### Calculated band gaps: crystals of space group Immm that contain oxygen

Below are band gaps for 8 crystals of space group Immm that contain oxygen. The values were computed with optB88-vdW, using VASP 6.6.1. Before these calculations, all structures had been relaxed with PBE. The column of mean atomic mass follows directly from each formula.

```
crystal	band gap (eV)	mean atomic mass (u)
Na2CrO2	0.00	25.99
La3Si2N3O4	1.08	48.24
La3Ge2N3O4	0.22	55.67
Na2NiO2	0.64	27.33
La3Ti2N3O4	1.02	51.54
Na2CuO2	0.00	28.30
GeSn3O8	0.73	46.40
La3Sn2N3O4	1.10	63.35
```

Band gap shows no steady trend down the group in the series La3Si2N3O4 1.08 eV, La3Ge2N3O4 0.22 eV, La3Sn2N3O4 1.10 eV. In most cases, the higher the mean atomic mass, the larger the band gap. Against the tendency: mean atomic mass 55.67 u for La3Ge2N3O4 and 48.24 u for La3Si2N3O4, band gap 0.22 eV and 1.08 eV. The band gap of La3Ge2N3O4 is thus smaller despite its higher mean atomic mass.

Calculations of this kind do not determine which crystals can be made. Some of those listed exist only on paper.